## Data: volume per atom, density and Poisson's ratio of elemental crystals

The table lists volume per atom, density and Poisson's ratio for 9 elemental crystals, calculated with optB86b-vdW in VASP.

```
crystal       volume per atom (Å³)  density (g/cm³)  Poisson's ratio
Ge (diamond)                 23.94              5.0           0.2212
Mn (bcc)                     10.62              8.6           0.4024
Si (diamond)                 20.29              2.3           0.2227
Cu (fcc)                     11.66              9.0           0.3397
Ru (hcp)                     13.48             12.4           0.2434
Ag (fcc)                     17.09             10.5           0.3652
Fe (bcc)                     11.02              8.4           0.3034
Si (I4/mmm)                  21.42              2.2           0.2691
Os (hcp)                     14.17             22.3           0.2392
```

Poisson's ratio and volume per atom tend to move in opposite directions: where Poisson's ratio is higher, volume per atom is mostly smaller. The tendency does not hold for Ag and Ru. Although the Poisson's ratio of Ag (0.3652) is higher than that of Ru (0.2434), its volume per atom (17.09 Å³) is larger than that of Ru (13.48 Å³).

A further exception is Si (I4/mmm). Its Poisson's ratio of 0.2691 is higher than that of Os (0.2392), but its volume per atom of 21.42 Å³ is larger than the 14.17 Å³ of Os. The Poisson's ratio of Mn, 0.4024, is the highest in the table. That of Ge, 0.2212, is the lowest.